Calculated Debye temperature, mean nearest-neighbour distance and Young's modulus of crystals of space group R-3m

For 7 crystals of space group R-3m I calculated the Debye temperature, mean nearest-neighbour distance and Young's modulus with PBEsol, using GPAW, and the following table sets out the results.

```json
[
  {"crystal": "CsLaSe2", "elastic Debye temperature (K)": 195.1, "mean nearest-neighbour distance (Å)": 3.156, "Young's modulus (GPa)": 48.03},
  {"crystal": "CsYSe2", "elastic Debye temperature (K)": 225.8, "mean nearest-neighbour distance (Å)": 3.032, "Young's modulus (GPa)": 58.42},
  {"crystal": "ZnAg", "elastic Debye temperature (K)": 243.4, "mean nearest-neighbour distance (Å)": 2.742, "Young's modulus (GPa)": 83.55},
  {"crystal": "CsScSe2", "elastic Debye temperature (K)": 248.0, "mean nearest-neighbour distance (Å)": 2.916, "Young's modulus (GPa)": 64.45},
  {"crystal": "TiTaGe2", "elastic Debye temperature (K)": 309.4, "mean nearest-neighbour distance (Å)": 2.569, "Young's modulus (GPa)": 137.87},
  {"crystal": "TaW2B6", "elastic Debye temperature (K)": 556.6, "mean nearest-neighbour distance (Å)": 1.944, "Young's modulus (GPa)": 397.80},
  {"crystal": "Lu2HfB6", "elastic Debye temperature (K)": 669.8, "mean nearest-neighbour distance (Å)": 2.065, "Young's modulus (GPa)": 475.89}
]
```

Where the Young's modulus is higher, the Debye temperature is mostly higher as well. Not every pair fits. For ZnAg and CsScSe2 the Young's modulus is 83.55 GPa and 64.45 GPa, the Debye temperature 243.4 K and 248.0 K, so ZnAg has the lower Debye temperature in spite of its higher Young's modulus. Going down the group in the series CsScSe2 64.45 GPa, CsYSe2 58.42 GPa, CsLaSe2 48.03 GPa, the Young's modulus falls at every step. If we sort the table by Young's modulus, CsLaSe2 comes at one end with 48.03 GPa and Lu2HfB6 at the other with 475.89 GPa. Of the crystals in the table, 3 contain selenium. Their mean Young's modulus is 56.97 GPa, against 273.78 GPa for the remaining ones.